Computed maximum shift of a host atom and outward shift of the neighbours for point defects in crystals that contain silicon

Here you'll find 13 point defects in crystals that contain silicon. For each, the maximum shift of a host atom and outward shift of the neighbours were calculated with Tersoff in LAMMPS.

<table>
<tr><th>crystal</th><th>crystal structure</th><th>defect</th><th>max. shift of a host atom (Å)</th><th>mean outward shift of neighbours (Å)</th></tr>
<tr><td>Si3C</td><td>P3m1</td><td>C vacancy (site 1 of 2), cell of 31 atoms</td><td>0.495</td><td>0.170</td></tr>
<tr><td>SiGe9</td><td>R3m</td><td>Si-on-Ge antisite (site 5 of 9), cell of 30 atoms</td><td>0.035</td><td>−0.033</td></tr>
<tr><td>Si2Ge</td><td>Pm</td><td>Si vacancy (site 1 of 8), cell of 23 atoms</td><td>0.212</td><td>0.197</td></tr>
<tr><td>Si3Ge</td><td>P3m1</td><td>Ge vacancy (site 4 of 4), cell of 47 atoms</td><td>0.257</td><td>0.199</td></tr>
<tr><td>Si7C</td><td>Cm</td><td>C-on-Si antisite (site 7 of 7), −0.75% biaxial strain in the (001) plane, cell of 32 atoms</td><td>0.369</td><td>−0.330</td></tr>
<tr><td>Si9Ge</td><td>Cm</td><td>Si vacancy (site 8 of 9), cell of 29 atoms</td><td>0.245</td><td>0.238</td></tr>
<tr><td>SiGe5</td><td>I-4m2</td><td>Si vacancy, cell of 29 atoms</td><td>0.146</td><td>0.146</td></tr>
<tr><td>SiGe</td><td>P3m1</td><td>Si vacancy (site 1 of 6), cell of 47 atoms</td><td>0.153</td><td>0.125</td></tr>
<tr><td>Si3Ge2</td><td>Imm2</td><td>Ge vacancy (site 4 of 4), cell of 29 atoms</td><td>0.150</td><td>0.117</td></tr>
<tr><td>SiGe3</td><td>P3m1</td><td>Ge-on-Si antisite (site 1 of 3), cell of 36 atoms</td><td>0.035</td><td>0.033</td></tr>
<tr><td>Si15Ge</td><td>Cm</td><td>Si vacancy (site 3 of 15), cell of 47 atoms</td><td>0.429</td><td>0.305</td></tr>
<tr><td>SiGe2</td><td>P3m1</td><td>Ge vacancy (next to 1 Ge and 3 Si), cell of 23 atoms</td><td>2.490</td><td>−0.633</td></tr>
<tr><td>Si5C3</td><td>P-43m</td><td>C-on-Si antisite (next to 4 Si), cell of 32 atoms</td><td>0.261</td><td>−0.261</td></tr>
</table>

Among these, the Si vacancy in Si15Ge has the largest outward shift of the neighbours (0.305 Å) and the Ge vacancy in SiGe2 has the smallest outward shift of the neighbours (−0.633 Å). There is no clear connection between the maximum shift of a host atom and the outward shift of the neighbours for these crystals.